## Point defects in crystals that contain molybdenum, computed distance to the site's neighbours, substitution energy and change in volume per atom

19 point defects in crystals that contain molybdenum are listed below with their distance to the site's neighbours, substitution energy and change in volume per atom. All values were calculated with rVV10 in the unnamed plane-wave code.

| crystal | crystal structure | defect | mean distance to neighbours (Å) | substitution energy (eV) | change in volume (%) |
|---|---|---|---|---|---|
| ZrMo3Te8 | Pm | Fe-doped, cell of 24 atoms | 2.828 | 0.8 | -0.12 |
| WMoTe2S2 | P3m1 | In-doped, cell of 24 atoms | 2.798 | 3.1 | 2.96 |
| NbMoTe4 | P-6m2 | W-doped, cell of 24 atoms | 2.779 | 0.6 | 0.06 |
| WMo3Te8 | P-6m2 | Sb-doped, cell of 36 atoms | 2.777 | 1.0 | -0.68 |
| WMoTe4 | P-3m1 | Sb-doped, cell of 36 atoms | 2.776 | 1.0 | -0.61 |
| WMo3Te7Se | P3m1 | Cr-doped, cell of 48 atoms | 2.688 | 0.7 | -0.30 |
| W3MoTe4Se4 | Pm | As-doped, cell of 24 atoms | 2.657 | 0.5 | -3.20 |
| Mo2Te3S | P3m1 | As-doped, cell of 24 atoms | 2.632 | 0.2 | -1.39 |
| VMo3Te8 | Pm | Br-doped, cell of 24 atoms | 2.597 | -0.6 | 0.07 |
| MoSeS | P-6m2 | As-doped, cell of 24 atoms | 2.589 | 1.5 | -0.31 |
| WMoS4 | P-6m2 | As-doped, cell of 24 atoms | 2.570 | 2.1 | 0.26 |
| W3MoS8 | P-6m2 | Cl-doped, cell of 36 atoms | 2.562 | 1.4 | -0.07 |
| WMoTeSe3 | Cm | As-doped, cell of 24 atoms | 2.553 | 1.3 | -0.59 |
| TiMoSe2S2 | P3m1 | Cl-doped, cell of 24 atoms | 2.542 | 0.4 | -0.35 |
| Ta2MoTe2Se4 | P3m1 | Cl-doped, cell of 36 atoms | 2.508 | -0.8 | -1.94 |
| CrMo3Se4S4 | P3m1 | Ta-doped, cell of 36 atoms | 2.476 | -0.7 | 0.34 |
| W2Mo2TeS7 | P3m1 | P-doped, cell of 36 atoms | 2.446 | 1.6 | -0.33 |
| TiMo3S8 | P-6m2 | W-doped, cell of 48 atoms | 2.440 | 0.2 | 0.04 |
| WMo3Te6Se2 | Imm2 | P-doped, cell of 24 atoms | 2.434 | 0.9 | -0.71 |

The distance to the site's neighbours and the substitution energy show no consistent connection here. Range of the substitution energy: from -0.8 eV for Cl-doped Ta2MoTe2Se4 to 3.1 eV for In-doped WMoTe2S2. The defects considered are neutral, and atoms are exchanged with the pure elements.